The table lists the calculated volume per atom, minimum optical phonon frequency and maximum zone-centre phonon frequency without LO shift of 13 crystals of space group Fm-3m, obtained with SevenNet-0 in SevenNet 0.13.0.

```
crystal     volume per atom (Å³)  min. optical phonon at Γ (cm⁻¹)  max. phonon at Γ, no LO shift (cm⁻¹)
TiGe2SnO6                  12.53                             -285                                904.74
LaTaSn2O6                  16.26                             -228                                800.99
TiSnF6                     19.91                              -48                                534.02
Ce2ZrZnO6                  13.52                             -292                                800.29
Y2TiAlO6                   11.01                             -277                                809.70
Cs2LiInBr6                 34.15                               15                                170.31
ZrTaCl6                    30.27                              -84                                285.25
K3LaBr6                    44.34                              -37                                166.30
Sr2CrPbO6                  13.63                             -178                                603.53
Na2YAuCl6                  30.42                             -102                                300.89
ZrRuPb2O6                  13.68                             -162                                752.60
Cs3CoF6                    21.07                              -53                                350.12
Ba2LaAsO6                  15.32                               82                                696.40
```

Ce2ZrZnO6 has the lowest minimum optical phonon frequency (-292 cm⁻¹), and Ba2LaAsO6 the highest (82 cm⁻¹). The minimum optical phonon frequency broadly runs against the maximum zone-centre phonon frequency without LO shift: crystals whose maximum zone-centre phonon frequency without LO shift is higher mostly have a lower minimum optical phonon frequency. Ba2LaAsO6 departs from this: its maximum zone-centre phonon frequency without LO shift is higher than that of ZrTaCl6 (696.40 cm⁻¹ against 285.25 cm⁻¹), yet its minimum optical phonon frequency is higher (82 cm⁻¹ against -84 cm⁻¹). The mean minimum optical phonon frequency is -191 cm⁻¹ for the 7 crystals that contain oxygen and -52 cm⁻¹ for the remainder. In the table, negative phonon frequencies denote imaginary frequencies, which indicate that the structure is not stable in this form.